Density of states near the Fermi level and defect formation energy calculated for point defects in crystals that contain niobium

Here the density of states near the Fermi level and defect formation energy of 9 point defects in crystals that contain niobium are shown. Each value was calculated in GPAW 26.7.0, with r2SCAN as the method.

\begin{tabular}{lrrrr}
\hline
crystal & crystal structure & defect & DOS within 0.4 eV of the Fermi level (states/eV per atom) & defect formation energy (eV) \\
\hline
Ta3NbC4 & P-6m2 & Ta-on-Nb antisite, cell of 32 atoms & 0.4 & -0.01 \\
TiTa2NbC4 & R3m & Nb-on-Ta antisite (site 1 of 2), cell of 32 atoms & 0.3 & 0.10 \\
NbW4 & I4/mmm & Nb-on-W antisite (next to 4 Nb and 4 W), cell of 25 atoms & 0.4 & 0.17 \\
TiNb2MoN4 & P3m1 & Mo-on-Nb antisite (site 2 of 2), cell of 32 atoms & 0.4 & 1.15 \\
TaNbAl12Mo2 & Pmmm & Al vacancy (site 3 of 6), cell of 31 atoms & 0.2 & 1.18 \\
NbAl3 & I4/mmm & Al-on-Nb antisite, cell of 36 atoms & 0.2 & 4.05 \\
Nb6AlGa & Pm-3 & Al vacancy, cell of 31 atoms & 1.2 & 4.09 \\
Ti3NbC2 & Imm2 & Ti vacancy (site 1 of 3), cell of 23 atoms & 0.5 & 4.24 \\
TaNbC2 & P2/m & Ta vacancy (site 1 of 2), cell of 23 atoms & 0.3 & 4.48 \\
\hline
\end{tabular}

- The lowest defect formation energy in this set, -0.01 eV, belongs to the Ta-on-Nb antisite in Ta3NbC4, and the highest defect formation energy, 4.48 eV, belongs to the Ta vacancy in TaNbC2.
- From these values, no clear connection between defect formation energy and density of states near the Fermi level can be drawn.
- The defect formation energy of the Al-on-Nb antisite in NbAl3 (4.05 eV) is close to that of the Al vacancy in Nb6AlGa (4.09 eV). Their density of states near the Fermi level, however, differs clearly, with 0.2 states/eV per atom for the Al-on-Nb antisite in NbAl3 against 1.2 states/eV per atom for the Al vacancy in Nb6AlGa.

The defect energies are given for neutral defects, with atoms exchanged with the pure elements.